This section looks at 16 crystals that contain cadmium. For each of them, the band gap and formation energy were calculated with optB88-vdW, using CP2K.

```
crystal,band gap (eV),formation energy (eV/atom)
Ca2CdSnCl8 (P4mm),1.839,-1.8057
Zn3CdSeS3 (Cm),1.305,-0.8468
Sc2CdS4 (spinel),0.966,-1.8537
In2CdS4 (spinel),0.857,-0.7911
Na2Cd3Se4 (P-43m),0.798,-0.7351
Na2Cd3Te4 (P-43m),0.765,-0.5713
ZnCdSe2 (R3m),0.472,-0.6453
Cd5TeSe4 (I-4m2),0.260,-0.5961
GaCd2AgSe4 (I-42m),0.224,-0.5184
TlCd2AgSe4 (I-42m),0.000,-0.3690
LaCd2Ru2B (P4/mmm),0.000,-0.1267
CdPtTeSe (P4/mmm),0.000,-0.1734
Cd4TeSe2S (P4mm),0.000,-0.4755
CaCdAu2 (Heusler),0.000,-0.6367
CaCdPt2 (Heusler),0.000,-0.6145
CdSiN2 (P3m1),0.000,-0.2051
```

Crystals with a larger band gap mostly have a lower formation energy, although this is a tendency and not a strict rule. An exception is GaCd2AgSe4: its band gap is larger than that of CaCdAu2 (0.224 eV against 0.000 eV), yet its formation energy is higher (-0.5184 eV/atom against -0.6367 eV/atom).